Computed Drude plasma energy and density of crystals of space group Cmmm

The values of Drude plasma energy and density shown here for 14 crystals of space group Cmmm come from r2SCAN calculations carried out in the unnamed code. The mean atomic mass depends only on the formula, so it is not an outcome of the calculations.

| crystal | mean atomic mass (u) | Drude plasma energy (eV) | density (g/cm³) |
|---|---|---|---|
| V5Sn | 62.2 | 3.0 | 7.2 |
| VWSi4 | 57.9 | 3.9 | 7.4 |
| NbWSi4 | 64.8 | 4.3 | 7.7 |
| Al3RhRu2 | 64.3 | 6.4 | 8.1 |
| V5Au | 75.3 | 3.8 | 9.0 |
| WMoSi2Ge2 | 80.2 | 2.4 | 9.4 |
| TaWSi4 | 79.5 | 4.4 | 9.5 |
| Nb2CuRu | 87.6 | 6.0 | 9.5 |
| TiTaMo4 | 102.1 | 6.4 | 10.6 |
| HfMo2N | 96.1 | 5.2 | 11.0 |
| Hf2TaN | 138.0 | 4.1 | 14.2 |
| Ta5V | 159.3 | 7.1 | 15.3 |
| ZnAu3 | 164.1 | 7.7 | 16.2 |
| CuAu3 | 163.6 | 8.5 | 16.7 |

CuAu3 has the highest Drude plasma energy in the table, at 8.5 eV, while WMoSi2Ge2 has the lowest Drude plasma energy, at 2.4 eV. There is a general tendency here: where the density is higher, the Drude plasma energy is usually higher as well. Comparing Hf2TaN and Al3RhRu2 shows an exception. The density is higher for Hf2TaN (14.2 g/cm³) than for Al3RhRu2 (8.1 g/cm³). The Drude plasma energy, however, is lower for Hf2TaN (4.1 eV) than for Al3RhRu2 (6.4 eV). Another counter-example: although WMoSi2Ge2 has a higher density than VWSi4 (9.4 g/cm³ and 7.4 g/cm³ respectively), its Drude plasma energy is lower, at 2.4 eV compared with 3.9 eV. The Drude plasma energy increases step by step along VWSi4 3.9 eV, NbWSi4 4.3 eV, TaWSi4 4.4 eV, in which one element is replaced by the one below it in the same group. WMoSi2Ge2 and Nb2CuRu have almost the same density (9.4 g/cm³ and 9.5 g/cm³), but their Drude plasma energy differs clearly: 2.4 eV against 6.0 eV.